# The calculated lattice parameter b and formation energy of a set of crystals of space group P2/m that contain nitrogen

For each of 11 crystals of space group P2/m that contain nitrogen, the table gives the lattice parameter b and formation energy, computed with PBE using the CP2K 2026.2 code.

| crystal | b (Å) | formation energy (eV/atom) |
|---|---|---|
| ZrHf5N6 | 3.2097 | -1.827 |
| Zr2HfTiN4 | 3.1823 | -1.821 |
| HfTi2NbN4 | 3.0854 | -1.640 |
| ZrHf2N2 | 3.2250 | -1.579 |
| ZrHfNb2N4 | 3.1784 | -1.480 |
| HfTiNb2N4 | 3.1103 | -1.470 |
| HfTiTaNbN4 | 3.1087 | -1.461 |
| ZrNb2N3 | 3.1786 | -1.275 |
| Ta3WN4 | 2.8975 | -0.876 |
| HfMo3N4 | 2.9303 | -0.724 |
| Al3WN4 | 2.8214 | -0.708 |

On the whole, crystals with a higher formation energy have a smaller lattice parameter b, though the rule is not strict. One pair that breaks the pattern is ZrNb2N3 and HfTi2NbN4. Although ZrNb2N3 has a higher formation energy (-1.275 eV/atom, compared with -1.640 eV/atom for HfTi2NbN4), its lattice parameter b is larger (3.1786 Å, compared with 3.0854 Å). If the table is split in two, the 5 crystals that contain zirconium average 3.1948 Å in lattice parameter b, while the remaining ones average 2.9923 Å.